## Table of bulk modulus, density and elastic constant C44 for crystals that contain cobalt

Table lists 9 crystals that contain cobalt with bulk modulus, density and elastic constant C44, calculated with rigid-ion Morse in LAMMPS.

```
crystal        structure  bulk modulus (GPa)  density (g/cm³)  C44 (GPa)
CoNi5O6            P-3m1               187.3              6.7     109.66
MgCoO2              R-3m               163.7              5.0      92.55
MgCo3O4           P4/mmm               161.5              5.8     106.45
CoO            rock salt               159.4              6.5     106.94
TiCoNiSnO6            R3               156.2              5.8      51.40
CoSnO3               R32               153.2              6.6      74.53
ZrCoO3               R-3               143.0              5.5      40.77
ZnCoO2              P3m1               133.1              5.5      41.38
Ca6Ti2ZnCoO12        R32               114.7              4.1      54.30
```

Range of elastic constant C44: from 40.77 GPa for ZrCoO3 to 109.66 GPa for CoNi5O6. Where the bulk modulus is higher, the elastic constant C44 is mostly higher too. Exception: MgCoO2 has the higher bulk modulus (163.7 GPa vs 159.4 GPa for CoO), but its elastic constant C44 is lower (92.55 GPa vs 106.94 GPa).